## Table of elastic constant C13, elastic constant C12, volume per atom and elastic constant C33, crystals that contain oxygen

The table lists elastic constant C13, elastic constant C12, volume per atom and elastic constant C33 for 12 crystals that contain oxygen, calculated with SevenNet-0 in SevenNet 0.13.0.

| crystal | structure | C13 (GPa) | C12 (GPa) | volume per atom (Å³) | C33 (GPa) |
|---|---|---|---|---|---|
| ScFeBiSbO6 | R3 | 9.5 | 59.5 | 13.740 | 78.2 |
| CsKBrNO8 | I-4m2 | 10.5 | 13.8 | 17.988 | 25.5 |
| SnSiO4 | I-4 | 14.4 | −10.9 | 19.010 | 39.5 |
| BaSnO2 | R3m | 31.8 | 63.1 | 21.888 | 59.2 |
| Y2ScBiO6 | R3 | 99.0 | 130.6 | 14.698 | 149.0 |
| ZnCuSn2O6 | R3 | 99.6 | 150.8 | 11.790 | 180.0 |
| Ni3SO6 | R3 | 106.3 | 171.5 | 9.292 | 229.6 |
| ScAlO3 | R-3 | 117.4 | 148.7 | 10.258 | 315.8 |
| ZrSiGeSnO8 | I-4m2 | 131.3 | 63.3 | 11.690 | 423.1 |
| ZrO2 | P4_2/mnm | 136.1 | 152.1 | 13.350 | 389.1 |
| TiO2 | P4_2/mnm | 156.2 | 169.5 | 10.702 | 439.1 |
| Zr2GeO6 | P-3m1 | 163.3 | 145.8 | 10.754 | 280.1 |

At the top of the volume per atom range is BaSnO2 with 21.888 Å³. At the bottom is Ni3SO6 with 9.292 Å³. A larger volume per atom generally goes with a lower elastic constant C12, though not in every case. An exception: ZrO2 has a larger volume per atom than Zr2GeO6 (13.350 Å³, 10.754 Å³), while its elastic constant C12 of 152.1 GPa is higher than the 145.8 GPa of Zr2GeO6. Compare ZnCuSn2O6 and ZrSiGeSnO8: volume per atom nearly equal at 11.790 Å³ and 11.690 Å³, elastic constant C12 well apart at 150.8 GPa and 63.3 GPa.